**Crystals that contain copper: calculated density of states near the Fermi level and maximum atomic spin moment**

Table 1 gives calculated values of density of states near the Fermi level and maximum atomic spin moment for 10 crystals that contain copper. The calculations used PBE and were run in VASP. The crystal structures were relaxed beforehand with PBEsol. The mean atomic mass is included for reference. It is obtained from the formula rather than computed.

| crystal | structure | mean atomic mass (u) | DOS within 0.2 eV of the Fermi level (states/eV per atom) | max. spin moment of an atom (μB) |
|---|---|---|---|---|
| Cr2GaCuSe6 | R3 | 71.11 | 0.34 | 2.553 |
| MnIn2FeCu4 | R-3m | 74.33 | 0.59 | 3.609 |
| CoCu3 | Cmmm | 62.39 | 0.68 | 1.331 |
| TiVCd3Cu3 | P4mm | 78.33 | 0.73 | 0.439 |
| InFeCuMo | P4mm | 82.54 | 0.78 | 2.211 |
| TiVCu3Pb3 | P4mm | 113.88 | 0.78 | 2.007 |
| CoNiCu2 | Imm2 | 61.18 | 0.98 | 1.588 |
| Cu2PtRh | P4/mmm | 106.27 | 1.26 | 0.696 |
| TiCu2Pd | P4/mmm | 70.34 | 1.35 | 0.792 |
| ZrCu | CsCl type | 77.39 | 1.36 | 0.000 |

At 3.609 μB, the maximum atomic spin moment of MnIn2FeCu4 is the largest in the set. At 0.000 μB, that of ZrCu is the smallest. In most cases, a higher density of states near the Fermi level goes with a smaller maximum atomic spin moment. CoNiCu2 runs against this tendency when compared with TiVCd3Cu3. Its density of states near the Fermi level is higher, with 0.98 states/eV per atom as opposed to 0.73 states/eV per atom. Its maximum atomic spin moment, however, is larger, with 1.588 μB as opposed to 0.439 μB.